Below are the density and formation energy of 11 crystals of space group C2/m that contain nitrogen. All values come from calculations with WC in SIESTA.

| crystal | density (g/cm³) | formation energy (eV/atom) |
|---|---|---|
| ZrHf4TiN6 | 11.522 | -2.14 |
| ZrHfN2 | 10.546 | -2.16 |
| ZrHfCN | 10.090 | -1.65 |
| HfTiN2 | 9.990 | -2.13 |
| HfTiCN | 9.600 | -1.60 |
| Hf3Ti4N7 | 9.442 | -2.17 |
| HfTi2N3 | 8.581 | -2.15 |
| Ti4Mo3N7 | 7.084 | -1.55 |
| Zr3Ti4N7 | 6.335 | -2.15 |
| ZrTi2N3 | 6.133 | -2.12 |
| ScAlN2 | 4.182 | -1.85 |

The highest density belongs to ZrHf4TiN6, at 11.522 g/cm³. The lowest density belongs to ScAlN2, at 4.182 g/cm³. In this table, the density and the formation energy show no clear relation to each other.